For 6 films that contain manganese, the table gives the net spin moment per atom, ionisation energy and electron affinity. The calculations used PBE as implemented in Quantum ESPRESSO 7.5.

```
crystal         crystal structure                     film  net moment per atom (μB)  ionisation energy (eV)  electron affinity (eV)
MnCdSe2(11-20)                R3m                    6.4 Å                      1.25                    4.76                     4.4
V2Mn2O7(110)                 C2/m                   15.3 Å                      0.91                    5.43                     4.9
Sr3Mn2O5(001)                   –  13 Å, Mn at the surface                      1.00                    5.04                     4.4
LiMnAsO4(100)                 I-4                    7.5 Å                      0.71                    6.07                     4.4
Mn2TeS(11-20)                 R3m                    4.2 Å                      2.50                    4.50                     4.4
MnCdTe2(11-20)              P-3m1                    4.2 Å                      1.25                    5.16                     4.7
```

The net spin moment per atom tends to fall as the ionisation energy rises. Compare MnCdTe2(11-20) and Sr3Mn2O5(001). The ionisation energy is 5.16 eV for MnCdTe2(11-20) and 5.04 eV for Sr3Mn2O5(001). The net spin moment per atom of MnCdTe2(11-20), 1.25 μB, is nevertheless larger than that of Sr3Mn2O5(001), 1.00 μB.

Of all entries, Mn2TeS(11-20) has the largest net spin moment per atom (2.50 μB). LiMnAsO4(100) has the smallest (0.71 μB). The mean net spin moment per atom is 0.87 μB over the 3 crystals that contain oxygen and 1.67 μB over the remaining ones.